**Bulk modulus, effective electron mass and shear modulus in crystals that contain cadmium, calculated values**

Below are 10 crystals that contain cadmium. The columns give their bulk modulus, effective electron mass and shear modulus. These values come from PBEsol calculations in VASP. The column for mean atomic mass needs no calculation. It follows directly from the formula.

| crystal | bulk modulus (GPa) | electron mass (mₑ) | shear modulus (GPa) | mean atomic mass (u) |
|---|---|---|---|---|
| MgSc4CdO8 (F-43m) | 153 | 0.43 | 64.70 | 31.8 |
| Be3CdTe4 (Cm) | 53 | 0.43 | 28.17 | 81.2 |
| ZnBe2CdO4 (Pm) | 151 | 0.31 | 61.76 | 32.5 |
| CdAl2O4 (spinel) | 187 | 0.30 | 69.47 | 32.9 |
| Mg2ZnCdSe4 (R-3m) | 70 | 0.22 | 32.38 | 67.8 |
| Cd4SiSnO8 (F-43m) | 149 | 0.19 | 38.97 | 51.7 |
| BeCdSeS (R3m) | 66 | 0.18 | 27.43 | 58.1 |
| Mg2CdTe2Se (P3m1) | 41 | 0.13 | 13.48 | 82.5 |
| Zn2Cd3TeS4 (I-4m2) | 62 | 0.10 | 18.79 | 72.4 |
| Cd4TeSe2S (P-42m) | 51 | 0.05 | 15.25 | 95.9 |

Crystals with a higher bulk modulus mostly have a higher shear modulus as well. This is a tendency, not a strict rule. An exception: BeCdSeS has a bulk modulus of 66 GPa, above the 53 GPa of Be3CdTe4. Its shear modulus, 27.43 GPa, is lower than the 28.17 GPa of Be3CdTe4. ZnBe2CdO4 has a bulk modulus of 151 GPa, and Cd4SiSnO8 one of 149 GPa. These are nearly equal. The shear modulus is 61.76 GPa for ZnBe2CdO4 but 38.97 GPa for Cd4SiSnO8.